The table holds calculated maximum gap near the Fermi level, maximum shift of a host atom and outward shift of the neighbours. It covers 10 gallium vacancies. The calculations used PBEsol in GPAW.

| crystal | crystal structure | defect | max. gap near the Fermi level (eV) | max. shift of a host atom (Å) | mean outward shift of neighbours (Å) |
|---|---|---|---|---|---|
| AgGaS2 | I-42d | Ga vacancy, cell of 31 atoms | 0.946 | 0.24 | -0.113 |
| Ga5CuSe8 | P-42m | Ga vacancy (site 2 of 2), cell of 27 atoms | 0.764 | 0.15 | -0.142 |
| AlGa2As3 | Cm | Ga vacancy (site 2 of 4), cell of 23 atoms | 0.450 | 0.27 | -0.214 |
| Ga7Te10 | R32 | Ga vacancy (site 3 of 3), cell of 33 atoms | 0.808 | 1.34 | -0.224 |
| Ga3AlAs4 | P3m1 | Ga vacancy (site 3 of 3), cell of 31 atoms | 0.438 | 0.32 | -0.241 |
| GaAs | wurtzite | Ga vacancy, cell of 35 atoms | 0.358 | 0.34 | -0.276 |
| AlGa6SbAs6 | Cm | Ga vacancy (site 2 of 6), cell of 27 atoms | 0.345 | 0.33 | -0.282 |
| Ga6Te3SeS2 | – | Ga vacancy (next to 1 Ga and 3 Te), sheet, cell of 35 atoms | 0.600 | 1.43 | -0.305 |
| BaGa4Se7 | Pc | Ga vacancy (site 1 of 4), cell of 23 atoms | 1.147 | 0.93 | -0.367 |
| GaSe | – | Ga vacancy (site 1 of 3), sheet, cell of 35 atoms | 1.332 | 0.74 | -0.442 |

In most cases a larger outward shift of the neighbours goes with a smaller maximum shift of a host atom. This is a tendency, not a law. Not every pair fits. For the Ga vacancy in Ga7Te10 the outward shift of the neighbours is -0.224 Å and the maximum shift of a host atom is 1.34 Å. For the Ga vacancy in AlGa6SbAs6 they are -0.282 Å and 0.33 Å. The maximum shift of a host atom of the Ga vacancy in Ga7Te10 is larger, although its outward shift of the neighbours is larger. The Ga vacancy in Ga6Te3SeS2 is also an exception. Its outward shift of the neighbours is larger than that of the Ga vacancy in GaSe, -0.305 Å against -0.442 Å. Yet its maximum shift of a host atom is larger: 1.43 Å against 0.74 Å. Of the crystals listed, 4 contain arsenic. Mean maximum shift of a host atom: 0.32 Å. Mean for the remainder: 0.81 Å.